Here we consider 7 crystals of three elements and report their longitudinal speed of sound, density, transverse speed of sound and mean nearest-neighbour distance, which were calculated at the SevenNet-0 level with SevenNet.

\begin{tabular}{lrrrr}
\hline
crystal & longitudinal speed of sound (km/s) & density (g/cm³) & transverse speed of sound (km/s) & mean nearest-neighbour distance (Å) \\
\hline
GeSnO4 (Cmmm) & 7.18 & 6.3 & 3.9 & 1.9519 \\
ZnBeS2 (R-3m) & 5.73 & 4.0 & 3.0 & 2.3949 \\
Ti4TeSe3 (P-6m2) & 4.79 & 6.4 & 2.7 & 2.6222 \\
LiIr2Si (Heusler) & 4.71 & 14.1 & 2.1 & 2.5202 \\
LuNiSb (half-Heusler) & 3.91 & 9.6 & 1.9 & 2.7146 \\
Zn5Te3Se2 (Cm) & 3.62 & 5.3 & 1.8 & 2.5669 \\
LuHgSn (half-Heusler) & 2.62 & 10.2 & 0.6 & 2.9642 \\
\hline
\end{tabular}

At one end of the range stands GeSnO4, with a transverse speed of sound of 3.9 km/s, and at the other LuHgSn, with 0.6 km/s. Sorting the crystals by transverse speed of sound gives exactly the same order as sorting them by longitudinal speed of sound.